**Density and formation energy of crystals of space group P2_1**

We calculated the density and formation energy of 9 crystals of space group P2_1 with PET-OMat-S, using UPET 0.3.1. The results are collected in the table.

| crystal | density (g/cm³) | formation energy (eV/atom) |
|---|---|---|
| Na5InSe2S2 | 2.919 | −1.016 |
| ZnTl2Cl4 | 4.513 | −1.278 |
| TiMnSi2 | 4.938 | −0.454 |
| ZnTl2Br4 | 5.143 | −1.042 |
| ZnTl2I4 | 5.374 | −0.777 |
| VMnSi2 | 5.407 | −0.440 |
| FeNiSi2 | 6.419 | −0.527 |
| NiMoSi2 | 6.652 | −0.355 |
| FePtSiGe | 10.552 | −0.280 |

On the whole, the formation energy tended to be higher where the density was higher. The trend did not hold for ZnTl2I4 and TiMnSi2: ZnTl2I4 had the higher density (5.374 g/cm³, against 4.938 g/cm³ for TiMnSi2), but its formation energy, −0.777 eV/atom, was lower than that of TiMnSi2, −0.454 eV/atom. We split the table into the 5 crystals that contain silicon and the rest. Their mean densities were 6.794 g/cm³ and 4.487 g/cm³.